The table below lists the net spin moment per atom and Fermi velocity of 8 crystals that contain tungsten, all calculated with PBE in VASP 6.6.1.

```
crystal  structure  net moment per atom (μB)  mean Fermi velocity (×10⁵ m/s)
TiCoRuW       P4mm                      0.20                           3.334
TiW         P4/mmm                      0.18                           3.899
MnAl2W      P4/mmm                      0.63                           3.558
TiWCN         P3m1                      0.21                           2.302
CrWN2         P3m1                      0.46                           2.691
Ni2WSb     Heusler                      0.25                           2.745
AlFe2W     Heusler                      0.22                           1.831
AlCu2W     Heusler                      0.00                           2.498
```

Sorted from the largest net spin moment per atom to the smallest net spin moment per atom, the list starts with MnAl2W at 0.63 μB and ends with AlCu2W at 0.00 μB. Knowing the Fermi velocity of a crystal in this table tells you little about its net spin moment per atom.